### Maximum gap near the Fermi level and defect formation energy of point defects in crystals that contain phosphorus

The following table covers 14 point defects in crystals that contain phosphorus. Their maximum gap near the Fermi level and defect formation energy are not measured values but results of PBEsol calculations that I carried out with Quantum ESPRESSO 7.5.

```
crystal      crystal structure                                                      defect  max. gap near the Fermi level (eV)  defect formation energy (eV)
BaLi4P2               I4_1/amd                            P interstitial, cell of 29 atoms                                0.49                          0.53
AlGa2AsP2                   Cm                           Al interstitial, cell of 37 atoms                                0.63                          3.43
Ga4In2AsP5                  Pm  Ga-on-In antisite (next to 2 As and 2 P), cell of 24 atoms                                0.80                         −0.47
Al2GaInP4                 P3m1                                Ga vacancy, cell of 31 atoms                                1.04                          4.17
Ga3SbP2                  I-4m2                          Sb-on-P antisite, cell of 30 atoms                                0.51                          0.62
Al3Ga2P5                  Imm2                          P-on-Ga antisite, cell of 30 atoms                                0.84                          2.54
Al2B4PN5                  C222                           Li interstitial, cell of 25 atoms                                1.60                          3.15
AlIn5P6                     Cm                  In vacancy (site 2 of 5), cell of 23 atoms                                0.83                          4.14
GaAlP2                    P3m1                   P vacancy (site 6 of 6), cell of 35 atoms                                0.69                          3.40
AsP                          –            P vacancy (site 2 of 3), sheet, cell of 35 atoms                                0.55                          1.02
AlGaInP3                  P3m1           Al-on-Ga antisite (site 1 of 2), cell of 36 atoms                                0.85                         −0.37
Al5As2P3                   R3m                  As vacancy (site 2 of 2), cell of 29 atoms                                0.62                          3.60
Al3In4As2P5                R3m        As vacancy (next to 3 Al and 1 In), cell of 41 atoms                                0.30                          3.62
Ga2AsP                    Cmm2            As-on-P antisite (site 2 of 2), cell of 32 atoms                                1.05                          0.20
```

Of the crystals in the table, the Li interstitial in Al2B4PN5 has the largest maximum gap near the Fermi level (1.60 eV) and the As vacancy in Al3In4As2P5 the smallest (0.30 eV). Sorting the crystals by defect formation energy does not bring their maximum gaps near the Fermi level into any recognizable pattern. Each defect is neutral, and its energy is stated for atoms exchanged with the pure elements.